### Point defects in crystals that contain tellurium: change in volume per atom and distance to the site's neighbours

We use VASP to calculate, with r2SCAN+D3(BJ), the change in volume per atom and distance to the site's neighbours of 9 point defects in crystals that contain tellurium. The table collects the results.

| crystal | crystal structure | defect | change in volume (%) | mean distance to neighbours (Å) |
|---|---|---|---|---|
| Bi2Sb4Te9 | Cm | Br-doped, cell of 30 atoms | 0.47 | 3.260 |
| TaWTe2Se2 | P3m1 | S-doped, cell of 24 atoms | -1.44 | 2.432 |
| Hf4Te3Se3S2 | P3m1 | Zr-doped, cell of 36 atoms | 0.12 | 2.783 |
| TeSe | P3_221 | I-doped, +1.6% biaxial strain in the (0001) plane, cell of 24 atoms | 2.07 | 3.030 |
| Mo2Te3Se | Pm | 8.33% Bi | -0.56 | 2.842 |
| In2TeSe | P6_3mc | Cd-doped, cell of 32 atoms | -1.12 | 2.705 |
| MoTeS | Pm | 25% Bi | -0.31 | 2.854 |
| Ga4Te3Se | P3m1 | P-doped, cell of 32 atoms | -3.09 | 2.333 |
| W5Te4Se2S4 | Cm | 20% Sb | 7.17 | 2.768 |

Where the change in volume per atom is larger, the distance to the site's neighbours tends to be larger too. The tendency fails for W5Te4Se2S4 with 20% Sb against MoTeS with 25% Bi: the change in volume per atom of W5Te4Se2S4 with 20% Sb is larger (7.17 % versus -0.31 %), and still its distance to the site's neighbours is smaller (2.768 Å versus 2.854 Å).